Volume per atom, degree of spin polarisation near the Fermi level and maximum atomic spin moment of crystals that contain titanium

The table below lists the volume per atom, degree of spin polarisation near the Fermi level and maximum atomic spin moment of 6 crystals that contain titanium, all calculated with PBEsol in the unnamed code.

| crystal | structure | volume per atom (Å³) | degree of spin polarisation (%) | max. spin moment of an atom (μB) |
|---|---|---|---|---|
| HfTiWC | R3m | 14.80 | 7.1 | 0.2 |
| TiNiBi2Te6 | R3 | 28.85 | 12.0 | 0.6 |
| LiTiTe2 | P-3m1 | 22.29 | 15.9 | 0.4 |
| TiAu | CsCl type | 16.74 | 24.4 | 0.5 |
| TiIn3O6 | R3 | 12.27 | 38.7 | 0.2 |
| TiCu7 | Fm-3m | 12.03 | 51.0 | 0.5 |

Of the crystals listed, TiNiBi2Te6 has the largest volume per atom, 28.85 Å³, and TiCu7 the smallest, 12.03 Å³. There is a general tendency in the table for the volume per atom to be smaller when the degree of spin polarisation near the Fermi level is higher. LiTiTe2 and HfTiWC go against this trend. LiTiTe2 has the higher degree of spin polarisation near the Fermi level of the two (15.9 % against 7.1 %), yet its volume per atom, 22.29 Å³, is larger than that of HfTiWC, 14.80 Å³.